### Volume per atom, effective electron mass, density and effective hole mass of crystals that contain strontium

The following table collects calculated volume per atom, effective electron mass, density and effective hole mass for 10 crystals that contain strontium. We obtain them with PBE in GPAW.

```json
[
  {"crystal": "SrMg2N2", "structure": "P-3m1", "volume per atom (Å³)": 14.68, "electron mass (mₑ)": 0.19, "density (g/cm³)": 3.7, "hole mass (mₑ)": 0.5},
  {"crystal": "BaSr2AsP", "structure": "P4mm", "volume per atom (Å³)": 41.82, "electron mass (mₑ)": 0.28, "density (g/cm³)": 3.3, "hole mass (mₑ)": 3.0},
  {"crystal": "Rb2Sr2I3Cl3", "structure": "Pmmm", "volume per atom (Å³)": 45.40, "electron mass (mₑ)": 0.40, "density (g/cm³)": 3.0, "hole mass (mₑ)": 2.1},
  {"crystal": "Sr2CaMgF8", "structure": "I4/mmm", "volume per atom (Å³)": 14.44, "electron mass (mₑ)": 0.56, "density (g/cm³)": 3.8, "hole mass (mₑ)": 2.3},
  {"crystal": "Sr2ZrTiO6", "structure": "Fm-3m", "volume per atom (Å³)": 13.30, "electron mass (mₑ)": 0.62, "density (g/cm³)": 5.1, "hole mass (mₑ)": 1.3},
  {"crystal": "BaSrTi2O6", "structure": "P4mm", "volume per atom (Å³)": 12.86, "electron mass (mₑ)": 0.64, "density (g/cm³)": 5.4, "hole mass (mₑ)": 1.4},
  {"crystal": "Sr3HfTi2O9", "structure": "P-3m1", "volume per atom (Å³)": 12.93, "electron mass (mₑ)": 0.65, "density (g/cm³)": 5.8, "hole mass (mₑ)": 1.2},
  {"crystal": "Sr2HfTiO6", "structure": "P4/mmm", "volume per atom (Å³)": 13.31, "electron mass (mₑ)": 0.67, "density (g/cm³)": 6.2, "hole mass (mₑ)": 1.4},
  {"crystal": "Sr2HgP2", "structure": "Ibam", "volume per atom (Å³)": 27.96, "electron mass (mₑ)": 0.75, "density (g/cm³)": 5.2, "hole mass (mₑ)": 0.3},
  {"crystal": "BaSrTi2O6", "structure": "Cm", "volume per atom (Å³)": 12.88, "electron mass (mₑ)": 1.15, "density (g/cm³)": 5.4, "hole mass (mₑ)": 1.5}
]
```

When we move to crystals whose volume per atom is larger, the density mostly becomes lower. The tendency does not hold for Sr2HfTiO6 and BaSrTi2O6 (P4mm). Although Sr2HfTiO6 has a larger volume per atom (13.31 Å³ against 12.86 Å³), its density is higher than that of BaSrTi2O6 (P4mm) (6.2 g/cm³ against 5.4 g/cm³). Why does Sr2HfTiO6 have the higher density even though each atom takes up more room than in BaSrTi2O6 (P4mm)? Its mean atomic mass is 49.76 u, while that of BaSrTi2O6 (P4mm) is only 41.67 u, and this explains the result. Another exception comes from Sr2HgP2 and Sr2CaMgF8. The volume per atom of Sr2HgP2 is larger (27.96 Å³ versus 14.44 Å³), yet Sr2HgP2 has a higher density than Sr2CaMgF8, with 5.2 g/cm³ compared with 3.8 g/cm³. Heavier atoms explain the higher density of Sr2HgP2: their mean mass is 87.56 u, against 32.63 u in Sr2CaMgF8. This difference exceeds the effect of its larger volume per atom. Of all entries, Rb2Sr2I3Cl3 has the largest volume per atom, at 45.40 Å³, and BaSrTi2O6 (P4mm) the smallest volume per atom, at 12.86 Å³. The results do not tell us whether each of these crystals can be made. Some are known only on paper.